# Crystals that contain selenium: mean nearest-neighbour distance and density of states near the Fermi level

We ran LDA calculations in CP2K on 13 crystals that contain selenium, and the table shows the resulting mean nearest-neighbour distance and density of states near the Fermi level.

\begin{tabular}{lrrr}
\hline
crystal & structure & mean nearest-neighbour distance (Å) & DOS within 0.2 eV of the Fermi level (states/eV per atom) \\
\hline
TiTeSe & P-3m1 & 2.60 & 0.50 \\
Ti2SeS3 & P3m1 & 2.40 & 0.24 \\
Cd4SnTe4Se & R3m & 2.94 & 0.21 \\
YSbTeSe & R3m & 2.90 & 0.48 \\
CrHSe2 & Cmcm & 2.11 & 0.17 \\
TiTeSe & P3m1 & 2.58 & 0.39 \\
Cd2TeSe & R-3m & 2.86 & 0.34 \\
VMoTe2Se2 & P3m1 & 2.55 & 0.34 \\
CdSe3N & C2/m & 2.05 & 0.27 \\
CuBiSe2 & R3m & 2.50 & 0.42 \\
Cd2SnTeSe2 & P3m1 & 2.87 & 0.15 \\
InSe & Pnma & 2.69 & 0.26 \\
Sc2GeTe2Se2 & R3m & 2.65 & 0.79 \\
\hline
\end{tabular}

No clear trend links the density of states near the Fermi level to the mean nearest-neighbour distance in the data shown here. Averaged over the 4 crystals that contain cadmium, the density of states near the Fermi level is 0.24 states/eV per atom, compared with 0.40 states/eV per atom for the rest. The highest density of states near the Fermi level in the table belongs to Sc2GeTe2Se2 (0.79 states/eV per atom), and the lowest to Cd2SnTeSe2 (0.15 states/eV per atom). Whether all of these crystals can be made is not something these calculations can answer, and some of them exist only on paper.